Here we look at 8 crystals that contain antimony. Their formation energy and Fermi velocity, given in the table, come from calculations with PBEsol carried out in VASP.

```
crystal	formation energy (eV/atom)	mean Fermi velocity (×10⁵ m/s)
InAg2Sb (P4/mmm)	0.0737	9.49
CdSnSb2 (P3m1)	0.0616	3.52
TlSbTe2 (P4/mmm)	0.0550	7.57
GaInSbAs (C2/m)	0.0122	10.39
InNi2Sb (P4/mmm)	-0.0024	5.22
CuPd2Sb (P-6m2)	-0.0946	6.59
CuPtSb2 (P-3m1)	-0.2738	7.70
Pt2SbAs (P-6m2)	-0.3167	6.88
```

The Fermi velocity does not follow the formation energy in any obvious way here.